### The volume per atom and minimum direct gap of crystals of space group P4/mmm

Using PBEsol in Quantum ESPRESSO 7.5, I worked out the volume per atom and minimum direct gap for 12 crystals of space group P4/mmm, and these calculated values make up the table below. The mean atomic mass is fixed by the formula, so it is not one of the calculated results.

\begin{tabular}{lrrr}
\hline
crystal & volume per atom (Å³) & mean atomic mass (u) & minimum direct gap (eV) \\
\hline
CsKClF & 31.92 & 57 & 4.38 \\
CsNaICl & 42.54 & 80 & 3.40 \\
CsTlF2 & 23.64 & 94 & 3.31 \\
SrLi4Se2Cl2 & 23.33 & 38 & 2.89 \\
Ca2SO & 18.42 & 32 & 2.19 \\
KScHf2O6 & 13.01 & 54 & 2.15 \\
CsBr2F & 32.42 & 78 & 1.78 \\
Ti2SnPb3O9 & 12.55 & 65 & 1.76 \\
Ti2SiPbO6 & 11.59 & 43 & 1.58 \\
BaLi4Se2I2 & 29.09 & 64 & 1.34 \\
Mg3BN3 & 10.67 & 18 & 0.41 \\
SrSc2TiO6 & 12.34 & 32 & 0.25 \\
\hline
\end{tabular}

CsNaICl comes out with the largest volume per atom in the table, 42.54 Å³, whilst Mg3BN3 has the smallest volume per atom, 10.67 Å³. The data suggest that the volume per atom tends to increase with the mean atomic mass, even if not every crystal follows this. Ti2SnPb3O9 and SrLi4Se2Cl2 are a case where the tendency fails, since Ti2SnPb3O9 has the higher mean atomic mass (65 u compared with 38 u) but a volume per atom that is smaller (12.55 Å³ compared with 23.33 Å³). For the 4 crystals that contain caesium, the average volume per atom comes to 32.63 Å³, against 16.38 Å³ for the remaining crystals. With nearly equal mean atomic mass, 65 u for Ti2SnPb3O9 and 64 u for BaLi4Se2I2, the two crystals still have a clearly different volume per atom, 12.55 Å³ and 29.09 Å³.